## Bulk modulus, lattice parameter c and band gap: results for crystals of space group P31m

This table holds bulk modulus, lattice parameter c and band gap for 8 crystals of space group P31m. The calculations used PBEsol as implemented in Quantum ESPRESSO.

```
crystal,bulk modulus (GPa),c (Å),band gap (eV)
Al2GaB3N6,250,4.72,3.84
Al5GaN6,200,5.03,3.68
Al2InSi3C3N3,198,5.16,2.92
Sc2AlGa3N6,171,5.14,2.46
AlIn2Si3C3N3,185,5.32,2.27
Al6P5N,98,6.09,1.41
AlGa3In2N6,170,5.33,1.23
MgZn5O6,142,5.20,1.13
```

The bulk modulus and the band gap mostly go together: a higher bulk modulus usually means a larger band gap. The trend fails for AlIn2Si3C3N3 and Sc2AlGa3N6. AlIn2Si3C3N3 has the higher bulk modulus of the two, 185 GPa against 171 GPa. Still, its band gap is smaller, at 2.27 eV against 2.46 eV.

The mean bulk modulus is 198 GPa for the 4 crystals that contain gallium and 156 GPa for the rest. Compare Sc2AlGa3N6 and AlGa3In2N6. Their bulk modulus is almost the same, 171 GPa and 170 GPa, but the band gap differs: 2.46 eV against 1.23 eV.